**Band gap, effective hole mass and effective electron mass across a set of crystals that contain oxygen**

The values in this table were calculated, not taken from elsewhere: band gap, effective hole mass and effective electron mass for 6 crystals that contain oxygen, from PBE runs in CP2K. Before these runs, the structures had already been relaxed with PBEsol. Unlike the other columns, the mean atomic mass came from the formula alone.

| crystal | structure | band gap (eV) | mean atomic mass (u) | hole mass (mₑ) | electron mass (mₑ) |
|---|---|---|---|---|---|
| SnSiO4 | P6_3 | 3.186 | 35 | 2.726 | 0.570 |
| SnSiO4 | P-3m1 | 1.567 | 35 | 2.123 | 0.442 |
| Ba2ScTaO6 | Pmm2 | 1.289 | 60 | 1.675 | 0.494 |
| WTeO6 | P2_1 | 0.414 | 51 | 1.481 | 0.553 |
| BaZrAl2O6 | P2_1/m | 2.273 | 38 | 1.475 | 0.648 |
| NbInSn2O6 | P4/mmm | 1.165 | 54 | 0.691 | 0.433 |

- Crystals with a higher mean atomic mass mostly had a smaller band gap.
- This did not hold for Ba2ScTaO6 compared with WTeO6. With a higher mean atomic mass of 60 u against 51 u, Ba2ScTaO6 still had a larger band gap, 1.289 eV against 0.414 eV.
- In terms of band gap, SnSiO4 (P6_3) was at the top with 3.186 eV and WTeO6 at the bottom with 0.414 eV.

Measured band gaps are usually larger than those calculated with PBE.